In the following table I have gathered the volume per atom and density of 6 crystals that contain rhenium, which were obtained from PBE+D3(BJ) calculations carried out in VASP 6.6.1.

| crystal | volume per atom (Å³) | density (g/cm³) |
|---|---|---|
| Re2P3 (P-3m1) | 14.22 | 10.87 |
| GaReSi (P4/nmm) | 13.55 | 11.60 |
| ZnRe (WC type) | 14.20 | 14.71 |
| KRe3 (Fm-3m) | 16.04 | 15.47 |
| RbRe3 (Fm-3m) | 16.73 | 15.98 |
| CsRe3 (Fm-3m) | 17.53 | 16.38 |

Crystals with a larger volume per atom tend to have a higher density as well, although this is a general tendency and not a strict rule. One exception can be seen when comparing Re2P3 with GaReSi. Although Re2P3 has the larger volume per atom (14.22 Å³ against 13.55 Å³), its density of 10.87 g/cm³ is lower than that of GaReSi, which is 11.60 g/cm³. The density of a crystal is its mean atomic mass divided by its volume per atom. With the mass in u and the volume in Å³, multiplying the result by 1.6605 gives the density in g/cm³. Moving down the group in KRe3 16.04 Å³, RbRe3 16.73 Å³, CsRe3 17.53 Å³, where only one element is varied, the volume per atom becomes larger with each step. Re2P3 and ZnRe have nearly the same volume per atom (14.22 Å³ and 14.20 Å³), but their density differs clearly, being 10.87 g/cm³ for Re2P3 and 14.71 g/cm³ for ZnRe.